### Results for crystals that contain iron: density of states near the Fermi level, degree of spin polarisation near the Fermi level and net spin moment per atom

Using VASP 6.6.1 with PBE, we computed the density of states near the Fermi level, degree of spin polarisation near the Fermi level and net spin moment per atom of 9 crystals that contain iron. The table gives the values.

| crystal | DOS within 0.2 eV of the Fermi level (states/eV per atom) | degree of spin polarisation (%) | net moment per atom (μB) |
|---|---|---|---|
| GaFe3Mo3Ge (Pm) | 0.703 | 0 | 0.8 |
| Mn3FeSb4 (P2/m) | 0.805 | 28 | 1.4 |
| ZnFeO2 (P4/mmm) | 0.478 | 57 | 0.8 |
| FePb (P2_13) | 1.081 | 57 | 1.2 |
| Fe3NiN (Pm-3m) | 0.988 | 62 | 1.6 |
| Fe4Co2NiPt (C2/m) | 0.884 | 62 | 1.8 |
| Mn2FeCo (F-43m) | 1.025 | 65 | 1.7 |
| Fe4Co3Ni (I4/mmm) | 1.066 | 71 | 2.1 |
| La2ScFeO6 (P4/mmm) | 0.443 | 78 | 0.2 |

The largest net spin moment per atom in the table was found for Fe4Co3Ni, at 2.1 μB. The smallest net spin moment per atom was that of La2ScFeO6, at 0.2 μB. On the whole, the net spin moment per atom tended to be larger where the density of states near the Fermi level was higher. An exception to this was found in FePb compared with Fe4Co2NiPt: 1.081 states/eV per atom against 0.884 states/eV per atom for the density of states near the Fermi level, which is higher for FePb, but 1.2 μB against 1.8 μB for the net spin moment per atom, which is smaller for FePb.